Table of effective hole masses for crystals that contain potassium

This table collects calculated effective hole masses for 6 crystals that contain potassium, obtained with LDA in VASP. These calculations start from structures relaxed with another method, PBE. The mean atomic mass is not a calculated result but follows from the formula.

| crystal | hole mass (mₑ) | mean atomic mass (u) |
|---|---|---|
| K4Ag2BiSb (Amm2) | 1.2 | 87.9 |
| KIn2AgS4 (I-4) | 2.3 | 63.1 |
| K2SnPbCl6 (P4/mmm) | 0.1 | 61.7 |
| K2SrSnCl6 (P4/mmm) | 0.2 | 49.7 |
| KYC4 (C2/m) | 2.7 | 29.3 |
| KNaH2S2 (Pm) | 0.9 | 21.4 |

No clear tendency links the effective hole mass of these crystals to their mean atomic mass. The largest effective hole mass in the table belongs to KYC4 (2.7 mₑ), the smallest to K2SnPbCl6 (0.1 mₑ).